## Computed estimated Vickers hardness and linear thermal expansion coefficient at 300 K, crystals of space group I-4m2 that contain phosphorus

For 9 crystals of space group I-4m2 that contain phosphorus, the table shows estimated Vickers hardness and linear thermal expansion coefficient at 300 K. These are results of PET-OMAD-S calculations run in UPET 0.3.1.

| crystal | estimated Vickers hardness (GPa) | linear thermal expansion at 300 K (×10⁻⁶/K) |
|---|---|---|
| AlIn2Sb2P | 3.7 | 5.2 |
| GaIn2AsP2 | 4.7 | 5.1 |
| In3AsP2 | 4.4 | 5.0 |
| AlGa2AsP2 | 6.4 | 4.8 |
| Ga3SbP2 | 5.4 | 4.5 |
| AlIn2P3 | 5.1 | 3.8 |
| Al2GaAsP2 | 6.1 | 3.6 |
| Al2InAs2P | 4.8 | 3.5 |
| B3PN2 | 35.3 | 3.0 |

The linear thermal expansion coefficient at 300 K ranges from 3.0 ×10⁻⁶/K for B3PN2 to 5.2 ×10⁻⁶/K for AlIn2Sb2P. A higher estimated Vickers hardness tends to go with a smaller linear thermal expansion coefficient at 300 K, though not in every case. Not every pair follows the tendency. AlGa2AsP2 has a higher estimated Vickers hardness than Al2InAs2P (6.4 GPa and 4.8 GPa), but its linear thermal expansion coefficient at 300 K is larger (4.8 ×10⁻⁶/K and 3.5 ×10⁻⁶/K).